**A table of crystals of space group Cmcm with their formation energy and volume per atom**

This table holds calculated formation energy and volume per atom for 12 crystals of space group Cmcm. The method was PBE, run in VASP. The mean atomic mass is not a calculated result. It follows directly from the formula.

```
crystal	mean atomic mass (u)	formation energy (eV/atom)	volume per atom (Å³)
Cs2NiAs2	94.87	-0.42	33.16
Tm9Mn4C	125.15	0.05	21.92
Sr4Co5As5	72.84	-0.48	20.33
Ca4Co4Si2Ge	47.71	-0.39	19.16
Al4NiHg2	81.11	0.00	17.99
TmFe6Sb6	94.97	0.00	17.82
TbAl4Ni	54.26	-0.55	17.34
HoAl4Ni	55.26	-0.55	17.17
AgPdSi2	67.62	-0.06	16.56
V2Ni5Ge5	63.21	-0.17	13.49
CaBe3Co	25.21	0.21	13.33
Y3NbO7	42.87	-3.36	13.28
```

Compare the mean atomic mass with the volume per atom. In most cases the crystal whose mean atomic mass is higher also has the larger volume per atom. AgPdSi2 and Ca4Co4Si2Ge break the pattern. With 67.62 u against 47.71 u, AgPdSi2 has the higher mean atomic mass. Its volume per atom of 16.56 Å³ is smaller than the 19.16 Å³ of Ca4Co4Si2Ge.

Cs2NiAs2 has a mean atomic mass of 94.87 u, and TmFe6Sb6 one of 94.97 u. That is nearly the same. Yet the volume per atom is 33.16 Å³ for Cs2NiAs2 and 17.82 Å³ for TmFe6Sb6. Cs2NiAs2 has the largest volume per atom in the table, at 33.16 Å³. Y3NbO7 has the smallest volume per atom, at 13.28 Å³.